### Crystals of space group P4/mmm, calculated maximum atomic spin moment and density of states near the Fermi level

The table below lists the maximum atomic spin moment and density of states near the Fermi level of 6 crystals of space group P4/mmm, all calculated with BEEF-vdW in VASP. Before these calculations, all structures were relaxed with PBEsol.

```
crystal      max. spin moment of an atom (μB)  DOS within 0.2 eV of the Fermi level (states/eV per atom)
Gd4BiSbC4                               6.740                                                       0.35
GaFe3Co4                                2.781                                                       0.52
Gd4BiSbN4                               6.675                                                       0.55
Gd4BiSbS4                               6.737                                                       0.61
Fe2Co5Ni2Si                             2.515                                                       1.05
GaCo4Ni3                                1.559                                                       1.19
```

- Of the crystals listed, GaCo4Ni3 has the highest density of states near the Fermi level, at 1.19 states/eV per atom, whilst Gd4BiSbC4 has the lowest, at 0.35 states/eV per atom.
- Where the density of states near the Fermi level is higher, the maximum atomic spin moment is mostly smaller, though not in every case.
- It does not hold for Gd4BiSbS4 against GaFe3Co4: density of states near the Fermi level 0.61 states/eV per atom against 0.52 states/eV per atom, but maximum atomic spin moment 6.737 μB against 2.781 μB, so the maximum atomic spin moment of Gd4BiSbS4 is larger.
- Averaged over the 3 crystals that contain gadolinium, the density of states near the Fermi level is 0.50 states/eV per atom. For the remainder the average is 0.92 states/eV per atom.